Point defects in crystals that contain tellurium: outward shift of the neighbours and defect formation energy

For 16 point defects in crystals that contain tellurium, the outward shift of the neighbours and defect formation energy listed here were obtained from calculations with PBE, carried out in VASP 6.6.1.

```
crystal     crystal structure                                                    defect  mean outward shift of neighbours (Å)  defect formation energy (eV)
SnBiSbTe4                   –                Bi-on-Sn antisite, sheet, cell of 28 atoms                                  0.01                          0.68
CoNi2TeO6                  R3         Te-on-Ni antisite (site 1 of 2), cell of 40 atoms                                  0.07                          2.42
RuTeSe                 Pmn2_1                       Se-on-Ru antisite, cell of 24 atoms                                  0.14                          3.07
InBi2SbTe6                  –         Bi vacancy (site 1 of 2), sheet, cell of 19 atoms                                 -0.02                          1.87
Zn2BeTeS2                Imm2                Zn vacancy (next to 4 S), cell of 29 atoms                                 -0.03                          2.62
Sb4Te3S3                    –          S vacancy (3-fold site), sheet, cell of 19 atoms                                 -0.05                          1.01
Zn4TeSe3                P-43m                       Te-on-Se antisite, cell of 32 atoms                                  0.13                          0.55
Bi3SbTe6                    –  Sb-on-Te antisite (site 1 of 6), sheet, cell of 20 atoms                                 -0.11                          1.22
FeTeSe                 Pmn2_1                              Fe vacancy, cell of 23 atoms                                  0.05                          1.30
MgCd2Te2Se               P3m1               Te vacancy (next to 4 Cd), cell of 23 atoms                                 -0.10                          2.35
CdSnTeSe                  R3m                       Sn-on-Te antisite, cell of 28 atoms                                 -0.05                          1.26
Cd6Te2SeS3               P3m1                Cd vacancy (site 5 of 6), cell of 35 atoms                                 -0.03                          2.84
HgZnTe2                  P3m1         Te-on-Zn antisite (site 3 of 3), cell of 36 atoms                                  0.31                          2.07
BiSbTe2Se                   –                Bi-on-Sb antisite, sheet, cell of 20 atoms                                  0.05                         -0.28
GeSb2Te4                 R-3m                       Ge-on-Sb antisite, cell of 28 atoms                                 -0.11                         -0.04
Zn2CdTe3                   Cm                Cd vacancy (site 1 of 2), cell of 35 atoms                                 -0.28                          2.20
```

Of the crystals in the table, the Te-on-Zn antisite in HgZnTe2 has the largest outward shift of the neighbours, at 0.31 Å, and the Cd vacancy in Zn2CdTe3 the smallest, at -0.28 Å. Within this set of crystals, the outward shift of the neighbours shows no evident dependence on the defect formation energy. Of the crystals listed, 4 contain cadmium. Their mean outward shift of the neighbours is -0.12 Å, compared with 0.04 Å for the others.

The defects are neutral, and their energies refer to atoms exchanged with the pure elements.